## Crystals of space group P-3m1: computed Drude plasma energy and basal-plane product of resistivity and mean free path

For 14 crystals of space group P-3m1, the Drude plasma energy and basal-plane product of resistivity and mean free path given here come from PBEsol calculations run in VASP. The formula alone fixes the mean atomic mass, so this column is not a computed result.

| crystal | mean atomic mass (u) | Drude plasma energy (eV) | basal-plane product of resistivity and mean free path (×10⁻¹⁶ Ω m²) |
|---|---|---|---|
| In3Pt2 | 146.92 | 5.2 | 15.669 |
| In3Ir2 | 145.78 | 5.3 | 8.890 |
| Sr2CaHg3 | 136.18 | 4.9 | 14.399 |
| Ga3Pt2 | 119.87 | 5.2 | 14.442 |
| TaNb5 | 107.58 | 7.9 | 4.692 |
| Al3Pt2 | 94.22 | 5.4 | 14.351 |
| TiAg | 77.87 | 3.0 | 15.306 |
| TiGe | 60.25 | 5.2 | 6.488 |
| FeCo | 57.39 | 6.0 | 4.986 |
| Al3CoRu2 | 57.00 | 5.5 | 8.765 |
| Ti2TaC2N | 52.45 | 6.3 | 8.254 |
| ScAl3Ni2 | 40.55 | 4.9 | 11.346 |
| Al2Co | 37.63 | 5.7 | 9.370 |
| Ti2NbC3 | 37.45 | 5.0 | 12.985 |

As a rule, though not strictly, the basal-plane product of resistivity and mean free path falls as the Drude plasma energy rises in this table. Al2Co and TiGe go against this tendency: Al2Co has the higher Drude plasma energy (5.7 eV against 5.2 eV), yet its basal-plane product of resistivity and mean free path is larger (9.370 ×10⁻¹⁶ Ω m² against 6.488 ×10⁻¹⁶ Ω m²). Al3Pt2 and Al3CoRu2 nearly match in Drude plasma energy, at 5.4 eV and 5.5 eV, while their basal-plane products of resistivity and mean free path of 14.351 ×10⁻¹⁶ Ω m² and 8.765 ×10⁻¹⁶ Ω m² are well apart. The Drude plasma energies span 3.0 eV (TiAg) to 7.9 eV (TaNb5).